The table lists the bulk modulus, Young's modulus, elastic constant C13 and elastic constant C44 of 8 crystals that contain lithium, as calculated with PET-OMat-S in UPET.

| crystal | structure | bulk modulus (GPa) | Young's modulus (GPa) | C13 (GPa) | C44 (GPa) |
|---|---|---|---|---|---|
| Li2TaZnO4 | P-6m2 | 119 | 140.33 | 59 | 65.12 |
| LiMgP | P4/nmm | 59 | 108.93 | 30 | 57.65 |
| LiHf2 | I4/mmm | 42 | 70.22 | 33 | 40.51 |
| Ba2NaLiP2 | P-62m | 34 | 32.62 | 22 | 25.60 |
| Ba2NaLiAs2 | P-62m | 30 | 37.20 | 20 | 24.11 |
| Ba2NaLiSb2 | P-62m | 28 | 33.40 | 18 | 22.47 |
| LiGaTe2 | I-42d | 27 | 36.51 | 21 | 19.69 |
| LiMg2 | P-3m1 | 26 | 38.76 | 9 | 13.95 |

An elastic constant C13 of 59 GPa is calculated for Li2TaZnO4, the highest value in the table. The lowest, 9 GPa, belongs to LiMg2. The elastic constant C13 mostly increases along with the bulk modulus. This does not hold for LiMgP and LiHf2. The bulk modulus of LiMgP is higher, 59 GPa against 42 GPa, while its elastic constant C13 is lower, 30 GPa against 33 GPa. The elastic constant C13 falls steadily in the series Ba2NaLiP2 22 GPa, Ba2NaLiAs2 20 GPa, Ba2NaLiSb2 18 GPa, in which a single element is replaced by the next one down its group.